Values of effective hole mass, effective electron mass and formation energy were calculated for 9 crystals that contain indium using PBEsol in GPAW and are tabulated here. Mean atomic masses are taken from the chemical formulas, not from the calculations.

```
crystal      structure  hole mass (mₑ)  electron mass (mₑ)  formation energy (eV/atom)  mean atomic mass (u)
InAg7S4           C2/m           0.638                0.18                       -0.01                  83.2
InAlSb2          P-4m2           0.088                0.04                       -0.10                  96.3
AlIn2As3        C222_1           0.087                0.03                       -0.28                  80.2
AlInP2           P-4m2           0.245                0.33                       -0.38                  50.9
AlIn3Hg2Se8         C2           0.211                0.09                       -0.50                 100.3
AlInB3N5            Cm           0.904                0.49                       -0.71                  24.4
AlGa2InS6           R3           0.606                0.11                       -0.72                  47.4
Sc3InO6             Cm           2.723                0.63                       -3.06                  34.6
Al2InF9         P4/mmm           2.823                0.64                       -3.06                  28.3
```

Al2InF9 shows the largest effective electron mass in the table (0.64 mₑ). The smallest effective electron mass belongs to AlIn2As3 (0.03 mₑ). Crystals with a larger effective hole mass tend to have a larger effective electron mass as well, though not without exception. The tendency does not hold for InAg7S4 and AlInP2. Although InAg7S4 has a larger effective hole mass (0.638 mₑ against 0.245 mₑ), its effective electron mass is smaller (0.18 mₑ against 0.33 mₑ).

Not every crystal here is known to be makeable. Some exist only on paper, and calculations of this kind do not settle the question.